## A table of volume per atom and density for crystals of two elements

LAMMPS calculations at the EAM level supplied the volume per atom and density of the 11 crystals of two elements collected here. One column stands apart: the mean atomic mass follows from the composition, not from the calculations.

\begin{tabular}{lrrrr}
\hline
crystal & structure & volume per atom (Å³) & density (g/cm³) & mean atomic mass (u) \\
\hline
Al3Pb & Cu3Au type & 21.535 & 5.555 & 72.0 \\
Ag7Au & Pmm2 & 17.099 & 11.557 & 119.0 \\
TaW7 & P-4m2 & 16.811 & 18.123 & 183.5 \\
Ti3Al5 & Pmmm & 16.641 & 3.474 & 34.8 \\
W4Mo & I4/m & 15.875 & 17.391 & 166.3 \\
W3Mo & Cmmm & 15.844 & 16.965 & 161.9 \\
AgPt & P3m1 & 15.763 & 15.957 & 151.5 \\
FeMo & CsCl type & 13.640 & 9.240 & 75.9 \\
FePd & NiAs type & 13.310 & 10.122 & 81.1 \\
Co9Pd5 & P3m1 & 12.638 & 9.972 & 75.9 \\
TaNi3 & P6\_3/mmc & 11.884 & 12.472 & 89.3 \\
\hline
\end{tabular}

In this table, volume per atom and mean atomic mass show no clear relation. TaW7 and Ti3Al5 have nearly the same volume per atom, 16.811 Å³ and 16.641 Å³, yet their mean atomic masses differ clearly: 183.5 u against 34.8 u.